# Single layers that contain selenium and their band gap and mean nearest-neighbour distance

The table lists 6 single layers that contain selenium. For each one it gives the band gap and mean nearest-neighbour distance. All values were calculated with vdW-DF-cx in SIESTA 5.4.2.

| crystal | band gap (eV) | mean nearest-neighbour distance (Å) |
|---|---|---|
| MoTeSe | 1.32 | 2.623 |
| ScSbTe2Se | 1.21 | 2.864 |
| GeTeSe | 0.00 | 2.699 |
| ScGeSbSe4 | 0.00 | 2.713 |
| Ge3PbSe4 | 1.24 | 2.619 |
| In4TeSeS2 | 1.46 | 2.611 |

- As a rule, a larger mean nearest-neighbour distance comes with a smaller band gap. There may be exceptions.
- The trend is not strict. For ScSbTe2Se the mean nearest-neighbour distance is 2.864 Å, for GeTeSe it is 2.699 Å. So ScSbTe2Se has the larger mean nearest-neighbour distance. But the band gap of ScSbTe2Se (1.21 eV) is larger than that of GeTeSe (0.00 eV).
- The mean nearest-neighbour distance is largest for ScSbTe2Se (2.864 Å) and smallest for In4TeSeS2 (2.611 Å).